The entries in the table are the change in volume per atom and distance to the site's neighbours of 11 aluminium-doped crystals, computed with PBEsol in the unnamed plane-wave code.

| crystal | crystal structure | defect | change in volume (%) | mean distance to neighbours (Å) |
|---|---|---|---|---|
| Co2B | I4/mcm | Al-doped, cell of 24 atoms | 4.596 | 2.2490 |
| Si3C5 | P-43m | Al-doped, cell of 64 atoms | 2.397 | 1.8769 |
| BaCu2As2 | I4/mmm | Al-doped, cell of 25 atoms | 2.013 | 2.4944 |
| HgZnTe2 | R3m | Al-doped, cell of 28 atoms | 1.322 | 2.6828 |
| LiTaO3 | R3c | Al-doped, cell of 40 atoms | 0.375 | 1.9477 |
| MgZnO2 | Pmc2_1 | Al-doped, cell of 32 atoms | 0.213 | 1.8021 |
| GaTe | rock salt | Al-doped, cell of 54 atoms | 0.042 | 2.8234 |
| VMo4Si2Ge | I4/mcm | Al-doped, cell of 32 atoms | 0.017 | 2.5998 |
| Sr2CrO4 | I4/mmm | Al-doped, cell of 35 atoms | -0.280 | 1.9167 |
| ZrHfTi2Se8 | Pmm2 | Al-doped, cell of 24 atoms | -0.801 | 2.5609 |
| LuSc2F9 | Cmmm | Al-doped, cell of 24 atoms | -5.741 | 1.8466 |

Knowing the distance to the site's neighbours of a crystal in this table tells us little about its change in volume per atom.